The values in the table come from LAK calculations in VASP 6.6.1 and give the minimum direct gaps of 7 crystals of space group P-6m2. We use crystal structures that were relaxed beforehand with PBE. The column for mean atomic mass comes from the formula alone and not from the calculations.

| crystal | mean atomic mass (u) | minimum direct gap (eV) |
|---|---|---|
| La4N2O3 | 70 | 0.448 |
| Ga3InN4 | 48 | 1.421 |
| YGa3N4 | 44 | 1.294 |
| ScGa3N4 | 39 | 1.633 |
| Na3BrCl2 | 37 | 4.599 |
| Sc3GaN4 | 33 | 1.900 |
| KSrCO3F | 29 | 4.223 |

The table shows a general tendency for the mean atomic mass to decrease as the minimum direct gap increases, although not in every case. Ga3InN4 and YGa3N4 go against this tendency: Ga3InN4 has the larger minimum direct gap (1.421 eV against 1.294 eV), yet its mean atomic mass is higher (48 u against 44 u).